Calculated density and lattice parameter a for 19 crystals of space group F-43m that contain oxygen follow. Method: PBE, program: VASP 6.6.1.

```
crystal	density (g/cm³)	a (Å)
HfTiSnPbO6	8.1	8.0870
CaNbCrPbO6	6.5	7.9151
K2MgSiO4	2.4	8.1620
SrScTaZnO6	6.2	7.9751
MgCdCo4O8	5.8	8.3135
BaSrYTaO6	6.5	8.4682
KSrLaTeO6	5.3	8.5220
KSrHfBiO6	7.0	8.3494
BaNaNbBiO6	6.1	8.4768
CdFe5O8	5.4	8.6264
CsSrNbWO6	7.3	8.1534
Li5SbO	2.4	7.8008
Li5V4O8	4.1	8.4307
LaTiAlGeO6	5.6	7.6796
K2MgZrO4	2.4	8.9499
BaSrTiNbO6	5.7	8.1176
TaGePbBiO6	8.1	8.5509
MgAl4CuO8	3.9	8.1688
ZnCuRh4O8	7.0	8.6124
```

In this set, density does not follow lattice parameter a in any clear way.